# Effective hole mass and band gap for a set of crystals of space group Pm

We calculated the effective hole mass and band gap of 6 crystals of space group Pm with r2SCAN in the unnamed code and give the results in the table. All structures used here come from an earlier relaxation with rVV10. The mean atomic mass is read off the formula, so it does not depend on the calculations.

<table>
<tr><th>crystal</th><th>hole mass (mₑ)</th><th>mean atomic mass (u)</th><th>band gap (eV)</th></tr>
<tr><td>Mo4Te3Se4S</td><td>1.09</td><td>93</td><td>0.748</td></tr>
<tr><td>Ge3SnTeSe3</td><td>0.40</td><td>88</td><td>0.859</td></tr>
<tr><td>Ge7SnSe7S</td><td>0.44</td><td>76</td><td>0.924</td></tr>
<tr><td>Ge3SnSe2S2</td><td>0.57</td><td>70</td><td>1.187</td></tr>
<tr><td>Pb4SO3</td><td>1.53</td><td>114</td><td>1.701</td></tr>
<tr><td>WMo3O12</td><td>1.75</td><td>41</td><td>1.706</td></tr>
</table>

The band gap ranges from 0.748 eV for Mo4Te3Se4S up to 1.706 eV for WMo3O12. Crystals with a larger band gap mostly have a larger effective hole mass as well, though not in every case.

One case against the tendency: Ge7SnSe7S has a band gap of 0.924 eV and Mo4Te3Se4S one of 0.748 eV, but the effective hole mass of Ge7SnSe7S (0.44 mₑ) is smaller than that of Mo4Te3Se4S (1.09 mₑ). Taking only the 3 crystals that contain germanium, the mean band gap comes to 0.990 eV, against 1.385 eV for the remaining ones.